Mean nearest-neighbour distance, density and lattice parameter c of crystals of space group Pnnm

Using SevenNet with SevenNet-l3i5, we computed the mean nearest-neighbour distance, density and lattice parameter c of 13 crystals of space group Pnnm. The table gives the values. We did not compute the mean atomic mass. It was obtained from the chemical formula.

| crystal | mean atomic mass (u) | mean nearest-neighbour distance (Å) | density (g/cm³) | c (Å) |
|---|---|---|---|---|
| AuPtGe2 | 134.33 | 2.617 | 11.858 | 3.9217 |
| PtGe2 | 113.45 | 2.526 | 10.322 | 3.0113 |
| CuPtGe2 | 100.97 | 2.567 | 9.999 | 4.0194 |
| FeSb2 | 99.79 | 2.566 | 8.204 | 3.1853 |
| NiSb2 | 100.74 | 2.562 | 7.769 | 3.8989 |
| Fe2C | 41.23 | 1.916 | 7.203 | 2.8264 |
| FeSe2 | 71.26 | 2.368 | 7.078 | 3.6087 |
| InHO2 | 36.96 | 1.470 | 6.030 | 3.3307 |
| RhS2 | 55.68 | 2.290 | 5.591 | 3.6677 |
| GeC | 42.32 | 1.777 | 5.454 | 3.2391 |
| FeS2 | 39.99 | 2.226 | 4.888 | 3.3918 |
| MnS2 | 39.69 | 2.266 | 4.649 | 3.2681 |
| GaS | 50.89 | 2.343 | 3.571 | 3.6974 |

In most cases, the crystals with the higher mean atomic mass also showed the higher density. Comparing GaS with InHO2 gave an exception. GaS had a higher mean atomic mass, 50.89 u against 36.96 u, and still a density that was lower, 3.571 g/cm³ against 6.030 g/cm³. For GaS the mean atomic mass was higher than for InHO2, yet the density was lower. This followed from the volume per atom, which was 23.66 Å³ for GaS and 10.18 Å³ for InHO2. AuPtGe2 came out with the highest density, 11.858 g/cm³, while GaS had the lowest density, 3.571 g/cm³.